Here I collect 6 point defects in crystals that contain platinum and give their density of states near the Fermi level and maximum atomic spin moment, each calculated with PW91 using FLEUR MaX-R8.1. Before these calculations, I relaxed the crystal structures with PBEsol.

| crystal | crystal structure | defect | DOS within 0.4 eV of the Fermi level (states/eV per atom) | max. spin moment of an atom (μB) |
|---|---|---|---|---|
| Ni3Pt2Ru | C2/m | 16.7% Cu | 1.5 | 0.00 |
| MnCo6Pt | P4/mmm | 4.17% Zn | 1.4 | 2.22 |
| MnCoNi3Pt3 | P4mm | 16.7% Fe | 1.1 | 3.37 |
| Fe2Ni9Pt | P4/mmm | 11.1% Cu | 1.0 | 2.81 |
| Fe3Ni5PdPt3 | Pmmm | 20% Cu | 0.9 | 3.05 |
| MnFeNi5Pt | P4/mmm | 20% Li | 0.8 | 3.32 |

On the whole, the maximum atomic spin moment is smaller where the density of states near the Fermi level is higher, though not in every case. Compare MnCoNi3Pt3 with 16.7% Fe with Fe3Ni5PdPt3 with 20% Cu. Although MnCoNi3Pt3 with 16.7% Fe has the higher density of states near the Fermi level, 1.1 states/eV per atom against 0.9 states/eV per atom, its maximum atomic spin moment of 3.37 μB is larger than that of Fe3Ni5PdPt3 with 20% Cu, 3.05 μB.